Ran 11 crystals that contain aluminium in GPAW with PBE+D3(BJ). The table lists the resulting effective hole masses. Structures were relaxed beforehand with a different method, PBEsol. Mean atomic mass was taken from the chemical formula. No calculation involved.

| crystal | structure | mean atomic mass (u) | hole mass (mₑ) |
|---|---|---|---|
| GaAlN2 | P3m1 | 31 | 0.63 |
| LiAlS2 | Pmmm | 25 | 0.62 |
| InAlN2 | P3m1 | 42 | 0.42 |
| Al3As2P | P3m1 | 44 | 0.27 |
| AlGa2In3N6 | P31m | 50 | 0.27 |
| Al3Ga3As2P4 | Cm | 47 | 0.25 |
| Al2Ga2SbAsP2 | Pm | 57 | 0.19 |
| AlSb | zinc blende | 74 | 0.18 |
| LaAlGaSb3 | P3m1 | 100 | 0.18 |
| AlGa2As2P | P3m1 | 58 | 0.15 |
| AlGa2In2As5 | P1 | 77 | 0.08 |

As effective hole mass goes up, mean atomic mass mostly goes down. A few rows do not fit. LaAlGaSb3 is an exception with respect to AlGa2As2P. Its effective hole mass is larger (0.18 mₑ against 0.15 mₑ), but its mean atomic mass is higher (100 u against 58 u). Effective hole mass runs from 0.08 mₑ for AlGa2In2As5 up to 0.63 mₑ for GaAlN2.